## Table of distance to the site's neighbours and change in volume per atom for point defects in crystals that contain phosphorus

The table below lists the distance to the site's neighbours and change in volume per atom of 12 point defects in crystals that contain phosphorus, all calculated with PBE in GPAW 26.7.0.

```
crystal,crystal structure,defect,mean distance to neighbours (Å),change in volume (%)
Al8As5P3,Cm,"S-doped, cell of 32 atoms",2.46,-1.1
CaCdPCl,Pmm2,12.5% S,2.65,-0.7
AlInP2,R3m,"Sn-doped, cell of 28 atoms",2.57,0.3
SrIn2P2,P6_3/mmc,"La-doped, cell of 30 atoms",3.03,0.5
ZrZnP,P-62m,"S-doped, cell of 27 atoms",2.73,0.5
Y3BePS4,P-43m,"Se-doped, cell of 36 atoms",3.03,0.7
Al4SbAs2P,P3m1,"Ge-doped, cell of 32 atoms",2.46,0.7
Ir2P,antifluorite,"As-doped, cell of 24 atoms",2.48,1.3
TaNbAsP,Pc,25% Se,2.65,1.3
Al3As2P,Imm2,"Sn-doped, cell of 30 atoms",2.61,1.4
KZnP,P6_3/mmc,"In-doped, −1% biaxial strain in the (0001) plane, cell of 24 atoms",2.47,1.7
MgCuP,Pnma,25% Se,2.81,6.1
```

Distance to the site's neighbours and change in volume per atom show no clear connection in this set of crystals.